For 11 crystals of two elements, we calculated the shear modulus and Poisson's ratio with PBE+D3(BJ) in CP2K 2026.2, and the results are collected below.

<table>
<tr><th>crystal</th><th>shear modulus (GPa)</th><th>Poisson's ratio</th></tr>
<tr><td>TlAg (CsCl type)</td><td>3.5</td><td>0.47</td></tr>
<tr><td>BaCl2 (CdI2 type)</td><td>5.6</td><td>0.33</td></tr>
<tr><td>BaCl2 (fluorite)</td><td>12.2</td><td>0.32</td></tr>
<tr><td>LiPb (CsCl type)</td><td>13.5</td><td>0.33</td></tr>
<tr><td>InTe (R3m)</td><td>13.8</td><td>0.26</td></tr>
<tr><td>Ag2Hg (P6/mmm)</td><td>15.3</td><td>0.42</td></tr>
<tr><td>BaCl2 (P-62m)</td><td>15.3</td><td>0.31</td></tr>
<tr><td>CdS (zinc blende)</td><td>15.8</td><td>0.38</td></tr>
<tr><td>SrAu2 (P6/mmm)</td><td>20.6</td><td>0.34</td></tr>
<tr><td>AuSn (NiAs type)</td><td>22.1</td><td>0.38</td></tr>
<tr><td>ZnAu (CsCl type)</td><td>23.6</td><td>0.42</td></tr>
</table>

The shear modulus is highest for ZnAu and lowest for TlAg, at 23.6 GPa and 3.5 GPa respectively. We see no consistent pattern between the shear modulus and the Poisson's ratio among these entries. Taking only the 3 crystals that contain gold, the mean shear modulus is 22.1 GPa. For the others it is 11.9 GPa.